Point defects in crystals that contain nitrogen: change in volume per atom and substitution energy from calculation

The values in the table are the change in volume per atom and substitution energy of 10 point defects in crystals that contain nitrogen, each calculated with r2SCAN in the unnamed code.

```
crystal	crystal structure	defect	change in volume (%)	substitution energy (eV)
ZnSiN2	Pna2_1	Sn-doped, cell of 32 atoms	3.6	4.220
Hf5C2N3	R-3m	P-doped, cell of 30 atoms	3.4	2.886
Ga2PN	P3m1	Te-doped, cell of 36 atoms	3.1	1.761
Ge3N4	P31c	Nb-doped, cell of 28 atoms	2.9	-0.203
AlIn3N4	Pm	Zn-doped, cell of 32 atoms	0.9	4.202
TaN	WC type	B-doped, cell of 36 atoms	0.9	3.289
Nb2CN	P-6m2	B-doped, cell of 48 atoms	0.5	1.450
TiMo7N8	P3m1	C-doped, cell of 32 atoms	0.5	1.022
Ti2BrN	P-6m2	O-doped, −1% biaxial strain in the (0001) plane, cell of 36 atoms	0.1	-1.672
Zn3N2	Ia-3	Li-doped, cell of 40 atoms	-0.7	-0.401
```

Broadly, the crystals with the larger changes in volume per atom were also those with the higher substitution energies. A counterexample came from Te-doped Ga2PN and Zn-doped AlIn3N4: with 3.1 % the change in volume per atom of Te-doped Ga2PN was larger than the 0.9 % of Zn-doped AlIn3N4, but its substitution energy of 1.761 eV was lower than 4.202 eV. Among these crystals, Sn-doped ZnSiN2 had the highest substitution energy, at 4.220 eV, and O-doped Ti2BrN the lowest, at -1.672 eV.

The defects were neutral, and their energies referred to atoms exchanged with the pure elements.